For 11 crystals of four elements, the volumes per atom were calculated with PBE using VASP, and the results are collected in the following table. No calculation is needed for the mean atomic mass, which is given by the formula.

```
crystal              mean atomic mass (u)  volume per atom (Å³)
In6Sb3As2P (P31m)                  102.92                 32.43
Ho3Co3As2P (I4_1md)                 94.71                 17.69
Cu7Ag2Sn2Sb (P3m1)                  84.98                 15.94
CsNaGeAs2 (Ima2)                    75.67                 35.75
Li4GaIn3Se8 (R3m)                   67.11                 26.30
LaLuTa2O8 (P2)                      66.98                 13.24
LaYCo8B2 (P6/mmm)                   60.07                 12.66
KNb2BiO6 (Pmm2)                     52.99                 13.70
ZrHf2SiO8 (Amm2)                    50.36                 11.19
MnIn2FeO6 (P-6m2)                   43.64                 12.14
WTeSO9 (P3m1)                       40.62                 12.19
```

In most cases, a crystal with a higher mean atomic mass also has a larger volume per atom. Ho3Co3As2P and CsNaGeAs2 run against this tendency: the mean atomic mass of Ho3Co3As2P is higher (94.71 u against 75.67 u), yet its volume per atom is smaller (17.69 Å³ against 35.75 Å³). Another counterexample is provided by Cu7Ag2Sn2Sb and Li4GaIn3Se8. With 84.98 u, Cu7Ag2Sn2Sb has a higher mean atomic mass than Li4GaIn3Se8, which has 67.11 u, but the volume per atom of Cu7Ag2Sn2Sb, 15.94 Å³, is smaller than that of Li4GaIn3Se8, 26.30 Å³. The 3 crystals that contain arsenic have a mean volume per atom of 28.62 Å³, the others one of 14.67 Å³.